## Carbon-doped crystals, with calculated change in volume per atom and substitution energy

Each row holds one of 11 carbon-doped crystals. The columns give the change in volume per atom and substitution energy, calculated with PBEsol in the unnamed code.

| crystal | crystal structure | defect | change in volume (%) | substitution energy (eV) |
|---|---|---|---|---|
| Sc3InN2 | P6_3/mmc | C-doped, cell of 36 atoms | 0.8 | 2.77 |
| ScAl2GaN4 | Pm | C-doped, +3% biaxial strain in the (010) plane, cell of 32 atoms | 0.7 | 4.16 |
| CsOs2O6 | Fd-3m | C-doped, cell of 36 atoms | 0.6 | 3.99 |
| Sc3InN4 | P4/mmm | C-doped, cell of 32 atoms | 0.6 | 3.87 |
| HfTi5N6 | C2/m | C-doped, cell of 24 atoms | 0.6 | 1.79 |
| Zr3HfN4 | C2/m | C-doped, cell of 32 atoms | 0.5 | 1.70 |
| TaNbN2 | P-6 | C-doped, cell of 36 atoms | 0.3 | 1.68 |
| Ni2B | I4/mcm | C-doped, cell of 24 atoms | -0.2 | 2.21 |
| NiSi | P2_13 | C-doped, cell of 32 atoms | -1.5 | 3.82 |
| BaMn2P2 | I4/mmm | C-doped, cell of 25 atoms | -1.6 | 1.91 |
| ZnS | R3m | C-doped, cell of 40 atoms | -2.1 | 6.04 |

The change in volume per atom varies without a clear pattern when the crystals are compared by substitution energy. The substitution energy is almost equal for C-doped Sc3InN4 (3.87 eV) and C-doped NiSi (3.82 eV). The change in volume per atom is 0.6 % for C-doped Sc3InN4 and -1.5 % for C-doped NiSi. Each defect is neutral. Its energy is computed for atoms exchanged with the pure elements.